## Crystals that contain selenium and their effective hole mass and volume per atom

Below you'll find 9 crystals that contain selenium with their effective hole mass and volume per atom. These are calculated values. The method was r2SCAN+D3(BJ), run in the unnamed code.

```
crystal           hole mass (mₑ)  volume per atom (Å³)
Ga2SeS4 (C2/m)               0.8                22.089
Ga2TeSe (P6_3mc)             0.3                27.499
H4SeC7 (Pbca)                1.6                11.304
Sn4Se7S (P3m1)               0.6                25.908
SnSeS (C2/m)                 0.5                24.801
PH2SeC8F3 (P-1)              2.3                12.675
Sn3SeS5 (R3)                 1.0                23.592
Zr3TiSe4S4 (Cm)              0.3                23.530
Sc2Se3 (C2/m)                0.7                23.854
```

Crystals with a larger volume per atom mostly have a smaller effective hole mass. It is a tendency, not a strict rule. Compare Sn4Se7S with Zr3TiSe4S4. Sn4Se7S has the larger volume per atom of the two, 25.908 Å³ against 23.530 Å³. Its effective hole mass is still larger, 0.6 mₑ against 0.3 mₑ. The largest volume per atom belongs to Ga2TeSe, with 27.499 Å³. The smallest belongs to H4SeC7, with 11.304 Å³. 5 crystals in the table contain sulfur. Their mean volume per atom is 23.984 Å³, against 18.833 Å³ for the others.